Below are maximum gap near the Fermi level and distance to the site's neighbours of 12 point defects in crystals that contain silicon. The values come from r2SCAN calculations run in the unnamed code.

```
crystal      crystal structure                                                                defect  max. gap near the Fermi level (eV)  mean distance to neighbours (Å)
Mg2SiO4                  P-3m1                                             N-doped, cell of 42 atoms                               4.573                             1.68
Ca2SiO4                 I4/mmm                                             H-doped, cell of 35 atoms                               4.346                             1.84
SiC                     P6_3mc                                                               6.25% N                               1.776                             1.92
Si5SnC6                   P3m1                                             B-doped, cell of 48 atoms                               1.258                             1.96
SnSiO4                    Cmmm                                            In-doped, cell of 48 atoms                               3.035                             2.10
MgZnSiGeO6                  R3                                            Ga-doped, cell of 40 atoms                               3.852                             2.16
HfSiC2                  P6_3mc  Sb-doped, +0.8% biaxial strain in the (0001) plane, cell of 32 atoms                               0.630                             2.17
Si3Ge                    P-4m2                                             P-doped, cell of 32 atoms                               0.585                             2.34
Si9Sn                      R3m                                            As-doped, cell of 40 atoms                               0.488                             2.43
Mg2Si2AsP3                  C2                                                               4.17% S                               1.563                             2.45
Sr3SiO                    Pnma                                             S-doped, cell of 40 atoms                               0.831                             2.81
CdCuAgSiSe4                I-4                                            Bi-doped, cell of 32 atoms                               0.269                             2.85
```

Distance to the site's neighbours ranges from 1.68 Å for N-doped Mg2SiO4 to 2.85 Å for Bi-doped CdCuAgSiSe4. As a rule, the distance to the site's neighbours is smaller in crystals whose maximum gap near the Fermi level is larger. Mg2Si2AsP3 with 4.17% S and Sb-doped HfSiC2 go against this tendency. Mg2Si2AsP3 with 4.17% S has the larger maximum gap near the Fermi level (1.563 eV against 0.630 eV), yet its distance to the site's neighbours is larger: 2.45 Å against 2.17 Å.